**Crystals that contain tellurium: mean nearest-neighbour distances**

Listed are 11 crystals that contain tellurium together with their mean nearest-neighbour distances. The values were calculated in SIESTA 5.4.2 with PBE+D3. The column giving the mean atomic mass follows from the formula and therefore carries no computational uncertainty.

```
crystal      structure  mean nearest-neighbour distance (Å)  mean atomic mass (u)
Ga4TeSe2S         P3m1                               2.4904                 74.56
GaTe            P6_3mc                               2.5848                 98.66
ZnGa2Te4           I-4                               2.6633                102.18
MgZn4Te5           R3m                               2.6799                 92.38
Cd2TeSe           C222                               2.7002                107.85
Hg2TeSe            R3m                               2.7200                151.94
Cd4Hg3Te6Se         Cm                               2.7833                135.43
MgHg2Te3         I-4m2                               2.7963                134.71
ZnHg4Te5         I-4m2                               2.8110                150.57
BiSbTe2Se         P2/m                               3.0408                132.98
BiSbTe3            R3m                               3.1030                142.71
```

- The mean nearest-neighbour distance and the mean atomic mass tend to increase together: where the mean nearest-neighbour distance is larger, the mean atomic mass is mostly higher too.
- An exception is BiSbTe2Se compared with Hg2TeSe: its mean nearest-neighbour distance is larger, 3.0408 Å against 2.7200 Å, yet its mean atomic mass, 132.98 u, is lower than the 151.94 u of Hg2TeSe.
- With almost equal mean nearest-neighbour distance, namely 2.7002 Å for Cd2TeSe and 2.7200 Å for Hg2TeSe, the two crystals nevertheless show a clear difference in mean atomic mass: 107.85 u and 151.94 u.
- Of all entries, the mean nearest-neighbour distance is largest for BiSbTe3 and smallest for Ga4TeSe2S, the values being 3.1030 Å and 2.4904 Å respectively.

It should be kept in mind that calculations of this type say nothing about whether all of these crystals can be made. Some exist only on paper.